Crystals that contain zirconium: calculated density and volume per atom

The following table reports calculated density and volume per atom for 15 crystals that contain zirconium, obtained with PET-OMat-S in UPET. The mean atomic mass is included for reference and is fixed by the formula, independent of the calculations.

\begin{tabular}{lrrrr}
\hline
crystal & structure & density (g/cm³) & volume per atom (Å³) & mean atomic mass (u) \\
\hline
KScZr2O6 & Amm2 & 4.175 & 14.4 & 36 \\
ZrTiS4 & R-3m & 4.101 & 18.0 & 45 \\
ZrHfN2 & P-3m1 & 10.392 & 11.9 & 74 \\
Zr4Al2CN & P312 & 5.433 & 17.0 & 56 \\
ZrHf2GeO8 & Cmmm & 7.456 & 12.0 & 54 \\
ZrSn2N4 & Pm & 5.307 & 17.2 & 55 \\
ZrGaAu & half-Heusler & 9.491 & 20.9 & 119 \\
ZrGaIr4 & F-43m & 15.351 & 16.8 & 155 \\
ZrHfS & Imm2 & 8.388 & 19.9 & 101 \\
ZrN & P6\_3/mmc & 6.152 & 14.2 & 53 \\
Ba4CaZr5O15 & Cmmm & 5.701 & 15.0 & 51 \\
ZrHfC2 & Imma & 9.532 & 12.8 & 73 \\
Zr7WN8 & P-3m1 & 7.883 & 12.3 & 58 \\
ZrTi3N4 & Cmmm & 5.868 & 10.3 & 36 \\
Zr3HfNb2C3N3 & Pm & 8.252 & 12.0 & 60 \\
\hline
\end{tabular}

Of all entries, the density is highest for ZrGaIr4, at 15.351 g/cm³, and lowest for ZrTiS4, at 4.101 g/cm³. For the majority of entries, a crystal whose density is higher than that of another also has a higher mean atomic mass.

For ZrN and Zr4Al2CN the trend is reversed: ZrN has the higher density of the two (6.152 g/cm³ against 5.433 g/cm³), while its mean atomic mass is lower (53 u against 56 u). The lower density of Zr4Al2CN despite its heavier atoms follows from the room they occupy: the volume per atom is 17.0 Å³, against 14.2 Å³ for ZrN. As density equals the mean atomic mass divided by the volume per atom, the larger volume outweighs the larger mass. Another deviation is found when ZrTi3N4 is compared with ZrSn2N4. The higher density belongs to ZrTi3N4 (5.868 g/cm³, compared with 5.307 g/cm³ for ZrSn2N4), but the mean atomic mass of ZrTi3N4, 36 u, is lower than that of ZrSn2N4, 55 u. The comparison between ZrSn2N4 and ZrTi3N4 is settled by the space each atom occupies. With a volume per atom of 17.2 Å³ against 10.3 Å³, the atoms of ZrSn2N4 are spread more widely, so that ZrSn2N4 is the less dense crystal even though its atoms are heavier, since density is mean atomic mass over volume per atom.